**Sheets that contain tellurium: electron affinity, minimum direct gap and ionisation energy**

Listed here are 8 sheets that contain tellurium together with their electron affinity, minimum direct gap and ionisation energy, each calculated with HSEsol in VASP 6.6.1. The crystal structures were relaxed beforehand with rev-vdW-DF2.

| crystal | form | electron affinity (eV) | minimum direct gap (eV) | ionisation energy (eV) |
|---|---|---|---|---|
| SnTe | single layer | 3.9 | 1.1 | 4.713 |
| GeSnSb4Te8 | 2 layers | 4.3 | 0.6 | 4.820 |
| SnSb2Te4 | 2 layers | 4.4 | 0.5 | 4.959 |
| Mo2Te3Se | 2 layers | 3.7 | 1.5 | 5.006 |
| WTe2 | single layer | 3.5 | 1.6 | 5.101 |
| PbSb2Te4 | parallel, Te over Sb | 4.4 | 0.7 | 5.135 |
| MoTe2 | turned 180°, Te over Mo | 3.8 | 1.6 | 5.252 |
| GeBi2Te4 | 2 layers | 4.3 | 1.0 | 5.279 |

The minimum direct gap and the electron affinity tend to move in opposite directions: where the minimum direct gap is larger, the electron affinity is mostly smaller. The tendency does not hold for PbSb2Te4 and GeSnSb4Te8. Although the minimum direct gap of PbSb2Te4 is larger (0.7 eV, compared with 0.6 eV), its electron affinity of 4.4 eV is larger than the 4.3 eV of GeSnSb4Te8. Averaged over the 3 crystals that contain antimony, the electron affinity is 4.4 eV. For the others the average is 3.8 eV.